The values below are calculated with revPBE in Quantum ESPRESSO and cover the effective electron mass, minimum direct gap and effective hole mass of 10 crystals of three elements. The structures come from a prior relaxation with PBEsol. The mean atomic mass follows from the formula alone and is not a result of the calculations.

| crystal | structure | electron mass (mₑ) | minimum direct gap (eV) | hole mass (mₑ) | mean atomic mass (u) |
|---|---|---|---|---|---|
| MgNb2O6 | P2/c | 4.37 | 0.74 | 3.2 | 34 |
| BaPS3 | P2_1/c | 1.23 | 3.20 | 1.4 | 53 |
| TiSiO4 | Cmmm | 0.86 | 1.16 | 1.8 | 23 |
| HfSiC2 | P3m1 | 0.60 | 1.00 | 0.9 | 58 |
| B6PN5 | R3 | 0.42 | 4.04 | 1.4 | 14 |
| SiGe5N8 | R-3m | 0.40 | 2.32 | 0.8 | 36 |
| Pb6TeSe5 | P-6m2 | 0.22 | 0.89 | 0.3 | 147 |
| YGa5N6 | Cm | 0.19 | 1.93 | 1.4 | 43 |
| Zn2PI | R3m | 0.18 | 1.01 | 0.3 | 72 |
| BeHgS2 | P3m1 | 0.16 | 0.92 | 0.4 | 68 |

The effective hole mass and the effective electron mass follow a common tendency, with a larger effective hole mass generally going with a larger effective electron mass. Compared with HfSiC2, YGa5N6 has a larger effective hole mass (1.4 mₑ against 0.9 mₑ) but a smaller effective electron mass (0.19 mₑ against 0.60 mₑ), contrary to the trend. Of all crystals listed, MgNb2O6 shows the largest effective electron mass, at 4.37 mₑ, while BeHgS2 shows the smallest, at 0.16 mₑ.